### Change in volume per atom, maximum gap near the Fermi level and distance to the site's neighbours for a set of point defects in crystals that contain zirconium

This table contains 6 point defects in crystals that contain zirconium and their change in volume per atom, maximum gap near the Fermi level and distance to the site's neighbours, each calculated with PBEsol in Quantum ESPRESSO 7.5.

| crystal | crystal structure | defect | change in volume (%) | max. gap near the Fermi level (eV) | mean distance to neighbours (Å) |
|---|---|---|---|---|---|
| ZrVF6 | Fm-3m | La-doped, cell of 32 atoms | 4.5 | 1.0 | 2.24 |
| ZrHf3O8 | Pmm2 | Si-doped, cell of 24 atoms | -1.0 | 4.0 | 1.69 |
| ZrHfO4 | I-4m2 | 5% F | 0.7 | 4.2 | 2.22 |
| Li2ZrTeO6 | R3 | Hg-doped, cell of 40 atoms | 4.2 | 2.4 | 2.15 |
| ZrO2 | P4_2/nmc | 12.5% P | 13.2 | 1.4 | 2.68 |
| Zr3HfO8 | Amm2 | Y-doped, cell of 24 atoms | 2.1 | 4.2 | 2.28 |

Of the crystals listed, ZrO2 with 12.5% P has the largest distance to the site's neighbours (2.68 Å) and Si-doped ZrHf3O8 the smallest distance to the site's neighbours (1.69 Å). The distance to the site's neighbours and the change in volume per atom generally rise together across the table. The tendency does not hold for ZrHfO4 with 5% F and Hg-doped Li2ZrTeO6. Although ZrHfO4 with 5% F has the larger distance to the site's neighbours, 2.22 Å compared with 2.15 Å, its change in volume per atom of 0.7 % is smaller than the 4.2 % of Hg-doped Li2ZrTeO6. The mean distance to the site's neighbours is 2.06 Å among the 3 crystals that contain hafnium and 2.36 Å among the others.